# Computed electron affinity and band gap for films with (110) faces

Table 1 lists the electron affinity and band gap of 7 films with (110) faces, calculated at the AM05 level with SIESTA. Prior to these calculations, all structures were relaxed with PBEsol.

```
crystal      crystal structure              film  electron affinity (eV)  band gap (eV)
NaC(110)              I4_1/acd            11.8 Å                    1.35            3.3
HfNF(110)         half-Heusler             9.1 Å                    1.57            3.2
LiAlH4(110)              P-43m             5.7 Å                    2.32            4.5
ScN(110)             rock salt             9.5 Å                    2.58            0.3
SiGe(110)          zinc blende   5.9 Å, H-capped                    2.99            1.6
SiC(110)           zinc blende  15.4 Å, H-capped                    3.40            1.5
GeO2(110)               rutile            12.5 Å                    6.36            1.4
```

Of all entries, LiAlH4(110) has the largest band gap (4.5 eV) and ScN(110) the smallest (0.3 eV). With few exceptions, the band gap is smaller where the electron affinity is larger. One departure from this trend involves SiC(110) and ScN(110): although the electron affinity of SiC(110) is larger (3.40 eV versus 2.58 eV), its band gap, 1.5 eV, is larger than that of ScN(110), 0.3 eV.